### Calculated maximum shift of a host atom and maximum gap near the Fermi level, beryllium vacancies

The maximum shift of a host atom and maximum gap near the Fermi level given here for 7 beryllium vacancies came from r2SCAN calculations run in the unnamed plane-wave code.

| crystal | crystal structure | defect | max. shift of a host atom (Å) | max. gap near the Fermi level (eV) |
|---|---|---|---|---|
| BeS | zinc blende | Be vacancy, cell of 53 atoms | 0.08 | 3.1 |
| BeSnAs2 | I-42d | Be vacancy, cell of 31 atoms | 0.09 | 0.7 |
| Be4Se3S | P-43m | Be vacancy, cell of 63 atoms | 0.11 | 2.7 |
| MgBe2As2 | P-3m1 | Be vacancy, cell of 44 atoms | 0.12 | 0.8 |
| ZnBe5O6 | Cm | Be vacancy (site 5 of 5), cell of 35 atoms | 0.27 | 5.1 |
| RbBe2BO3F2 | R32 | Be vacancy, cell of 35 atoms | 0.35 | 5.9 |
| KBe2BO3F2 | R32 | Be vacancy, cell of 35 atoms | 0.36 | 6.1 |

Of all entries, the Be vacancy in KBe2BO3F2 had the largest maximum gap near the Fermi level, at 6.1 eV, and the Be vacancy in BeSnAs2 the smallest, at 0.7 eV. A larger maximum shift of a host atom tended to go with a larger maximum gap near the Fermi level in this table.

An example that did not follow was the Be vacancy in MgBe2As2 against the Be vacancy in BeS. The maximum shift of a host atom was 0.12 Å for the Be vacancy in MgBe2As2 and 0.08 Å for the Be vacancy in BeS, yet the maximum gap near the Fermi level of the Be vacancy in MgBe2As2 (0.8 eV) was smaller than that of the Be vacancy in BeS (3.1 eV). The 3 crystals that contain oxygen averaged 5.7 eV in maximum gap near the Fermi level, while all other crystals averaged 1.8 eV.